### Electron–phonon coupling constant, phonon-limited resistivity at 300 K, density and Drude plasma energy of crystals of space group Pmm2 that contain gold

Below are electron–phonon coupling constant, phonon-limited resistivity at 300 K, density and Drude plasma energy of 7 crystals of space group Pmm2 that contain gold. None of the values is measured. They were computed in the unnamed plane-wave code with PBEsol.

<table>
<tr><th>crystal</th><th>electron–phonon coupling λ</th><th>resistivity from phonons at 300 K (μΩ cm)</th><th>density (g/cm³)</th><th>Drude plasma energy (eV)</th></tr>
<tr><td>AuPd3</td><td>0.39</td><td>18</td><td>14.08</td><td>4.901</td></tr>
<tr><td>InAu3</td><td>0.45</td><td>10</td><td>16.16</td><td>7.541</td></tr>
<tr><td>CuAu3</td><td>0.25</td><td>4</td><td>17.17</td><td>8.171</td></tr>
<tr><td>Cu3Au</td><td>0.19</td><td>3</td><td>12.43</td><td>7.699</td></tr>
<tr><td>AgAu3</td><td>0.20</td><td>3</td><td>17.15</td><td>8.233</td></tr>
<tr><td>Au3Pd</td><td>0.13</td><td>3</td><td>17.67</td><td>6.710</td></tr>
<tr><td>Ag3Au</td><td>0.16</td><td>3</td><td>12.91</td><td>8.177</td></tr>
</table>

The density and the Drude plasma energy show no clear relation in this table. At the top of the density range is Au3Pd, with 17.67 g/cm³. At the bottom is Cu3Au, with 12.43 g/cm³.